## Computed densities of states near the Fermi level in crystals that contain tantalum

Calculations with r2SCAN in VASP give the densities of states near the Fermi level of the 17 crystals that contain tantalum listed here. The calculations start from structures that had already been relaxed with PBE+D3(BJ). The column for mean atomic mass is derived from the formula rather than from the calculations.

| crystal | structure | mean atomic mass (u) | DOS within 0.2 eV of the Fermi level (states/eV per atom) |
|---|---|---|---|
| Ta2PdS6 | C2/m | 73 | 0.10 |
| TaMoSe2S2 | P-6m2 | 83 | 0.42 |
| TaPtSeS3 | Pm | 92 | 0.54 |
| Ta2AsPS6 | Cm | 66 | 0.42 |
| TaNbSe2S2 | P3m1 | 83 | 0.80 |
| TaSbAs2Cl2 | P-6m2 | 87 | 0.49 |
| TaSnS4 | P-3m1 | 71 | 0.31 |
| TaS2 | R3m | 82 | 0.70 |
| TaBiTe4 | P-6m2 | 150 | 0.82 |
| TaWSe2S2 | P3m1 | 98 | 0.41 |
| TaWTe4 | Cm | 146 | 0.45 |
| TaSn2Se3S3 | P3m1 | 83 | 0.23 |
| TaWSe3S | P3m1 | 106 | 0.41 |
| TaWSe2S2 | P-6m2 | 98 | 0.42 |
| TaSnSe4 | P-3m1 | 103 | 0.33 |
| TaSbAs2Cl2 | P3m1 | 87 | 0.74 |
| TaBiSe4 | Cm | 118 | 0.29 |

The highest density of states near the Fermi level in the table belongs to TaBiTe4 (0.82 states/eV per atom), the lowest to Ta2PdS6 (0.10 states/eV per atom). In this table, the mean atomic mass and the density of states near the Fermi level show no clear relation to each other.